## Table: lattice parameter a and density of states near the Fermi level of crystals of space group Pm-3m that contain nitrogen

The table below lists the lattice parameter a and density of states near the Fermi level of 9 crystals of space group Pm-3m that contain nitrogen, calculated with PBE in CP2K 2026.2.

```
crystal   a (Å)  DOS within 0.2 eV of the Fermi level (states/eV per atom)
V4CN3    4.1258                                                       0.77
Mn3NiN   3.6980                                                       1.27
Zr3TiN4  4.5430                                                       0.40
HfCr3N4  4.2941                                                       0.23
GaFe3N   3.8054                                                       0.56
Zr3InN4  4.6620                                                       0.30
Lu3InN   4.6855                                                       0.39
Sc3NbN4  4.4654                                                       0.21
HfTi3N4  4.3331                                                       0.43
```

If the crystals are compared in pairs, the one with the higher density of states near the Fermi level usually has the smaller lattice parameter a. Compare Zr3TiN4 with HfCr3N4: Zr3TiN4 has the higher density of states near the Fermi level (0.40 states/eV per atom against 0.23 states/eV per atom) but the larger lattice parameter a (4.5430 Å against 4.2941 Å). The same is true of Lu3InN and Sc3NbN4. With a density of states near the Fermi level of 0.39 states/eV per atom, Lu3InN sits above Sc3NbN4 at 0.21 states/eV per atom, yet the lattice parameter a of Lu3InN (4.6855 Å) is larger than that of Sc3NbN4 (4.4654 Å).